# Calculated values for crystals of space group Immm: minimum direct gap and formation energy

Collected below are the minimum direct gap and formation energy of 9 crystals of space group Immm, obtained from PBEsol calculations carried out with Quantum ESPRESSO. As for the mean atomic mass, it follows from the formula alone and is not a product of the calculations.

```
crystal	minimum direct gap (eV)	mean atomic mass (u)	formation energy (eV/atom)
ZrHf2O6	3.529	60	-3.53
CaZnCd2F8	3.725	40	-2.60
Hf2TeN2	0.819	103	-1.54
SrMg2O3	3.312	31	-2.73
Ca2MgF6	6.827	24	-3.75
Sc2BN3	1.176	24	-0.88
K3Na2Cl5	4.949	34	-1.92
GaIn2N3	0.399	57	0.09
BaMg2O3	3.296	39	-2.68
```

At the upper end of the formation energy values stands GaIn2N3 with 0.09 eV/atom. The lower end is held by Ca2MgF6, with -3.75 eV/atom. Broadly speaking, minimum direct gap and formation energy move in opposite directions: the crystals whose minimum direct gap is larger mostly show a lower formation energy. Counter to this trend, the minimum direct gap of K3Na2Cl5 (4.949 eV) is larger than that of SrMg2O3 (3.312 eV), and yet the formation energy of K3Na2Cl5 (-1.92 eV/atom) is higher than that of SrMg2O3 (-2.73 eV/atom). Splitting the table, one finds a mean formation energy of -0.78 eV/atom among the 3 crystals that contain nitrogen and of -2.87 eV/atom among the others.